## Table of maximum shift of a host atom and outward shift of the neighbours for point defects in crystals that contain aluminium

Listed here are the maximum shift of a host atom and outward shift of the neighbours of 10 point defects in crystals that contain aluminium. All values were obtained from PET-MAD-S 1.6 calculations run in UPET.

| crystal | crystal structure | defect | max. shift of a host atom (Å) | mean outward shift of neighbours (Å) |
|---|---|---|---|---|
| Ca2Al7Cu | P4mm | Ca vacancy (next to 12 Al and 4 Cu), cell of 39 atoms | 0.10 | -0.029 |
| AlGaAsN | P3m1 | Ga vacancy (4-fold site), cell of 31 atoms | 0.33 | -0.277 |
| AlGa2InSb4 | R3m | Ga vacancy (site 2 of 2), cell of 31 atoms | 0.36 | -0.256 |
| AlGaInSb2As | Pm | As-on-Sb antisite (site 2 of 4), cell of 24 atoms | 0.14 | -0.122 |
| Al6As5P | Cm | As vacancy (site 1 of 5), cell of 23 atoms | 0.56 | -0.110 |
| Al6CoNiCu2 | P3m1 | Al vacancy (next to 6 Al, 3 Co and 3 Cu), cell of 29 atoms | 0.08 | -0.036 |
| AlGa3As2P2 | R3m | As-on-P antisite (site 2 of 2), cell of 32 atoms | 0.07 | 0.051 |
| Al | P6_3/mmc | Al vacancy (site 1 of 2), cell of 47 atoms | 0.05 | -0.046 |
| AlIr | CsCl type | Al vacancy, cell of 31 atoms | 0.07 | 0.013 |
| Al10CuPt4 | I4/mmm | Al vacancy (site 2 of 3), cell of 29 atoms | 0.04 | 0.005 |

In terms of maximum shift of a host atom, the As vacancy in Al6As5P comes out on top with 0.56 Å, and the Al vacancy in Al10CuPt4 at the bottom with 0.04 Å. Where a crystal has a larger maximum shift of a host atom than another, its outward shift of the neighbours is in most cases smaller. An exception is found for the Ca vacancy in Ca2Al7Cu and the Al vacancy in Al: the Ca vacancy in Ca2Al7Cu has the larger maximum shift of a host atom of the two (0.10 Å against 0.05 Å), yet its outward shift of the neighbours is larger (-0.029 Å against -0.046 Å). Likewise, for the As vacancy in Al6As5P and the Ga vacancy in AlGaAsN the maximum shift of a host atom is larger for the As vacancy in Al6As5P (0.56 Å against 0.33 Å), while the outward shift of the neighbours of the As vacancy in Al6As5P is larger (-0.110 Å against -0.277 Å). When only the 4 crystals that contain arsenic are considered, the mean maximum shift of a host atom is 0.28 Å. The rest average 0.12 Å.